**Mean nearest-neighbour distance, band gap and density of crystals that contain oxygen**

Using VASP with PBEsol+D3(BJ), the mean nearest-neighbour distance, band gap and density were calculated for 14 crystals that contain oxygen. The table below shows what came out.

| crystal | mean nearest-neighbour distance (Å) | band gap (eV) | density (g/cm³) |
|---|---|---|---|
| BeO (rock salt) | 1.80 | 8.375 | 3.6 |
| SiO2 (I-4) | 1.62 | 5.846 | 2.1 |
| MgO (rock salt) | 2.09 | 4.922 | 3.7 |
| LiHO (P4/nmm) | 1.29 | 4.334 | 1.7 |
| SiGeO4 (I4_1md) | 1.79 | 2.967 | 5.3 |
| SnO2 (R32) | 1.94 | 2.172 | 3.3 |
| SrSnO3 (Imma) | 2.13 | 2.033 | 6.5 |
| KCdCO3F (P-6m2) | 1.75 | 1.982 | 4.0 |
| MgZnO2 (R3m) | 1.96 | 1.649 | 4.3 |
| TeO3 (R-3c) | 1.93 | 1.410 | 6.4 |
| ZnSnO3 (R3c) | 2.00 | 1.286 | 6.9 |
| In2CdO4 (spinel) | 2.18 | 1.012 | 7.0 |
| ZnIn2SiO6 (P-6m2) | 1.90 | 0.000 | 6.1 |
| ZnIn2SnO6 (P-6m2) | 2.03 | 0.000 | 6.7 |

Comparing any two crystals in the table, the one with the higher density will usually have the smaller band gap. This is a general pattern rather than a rule without exceptions. We can see an exception when we compare BeO with LiHO. BeO has the higher density (3.6 g/cm³ against 1.7 g/cm³), and yet its band gap of 8.375 eV is larger than the 4.334 eV of LiHO.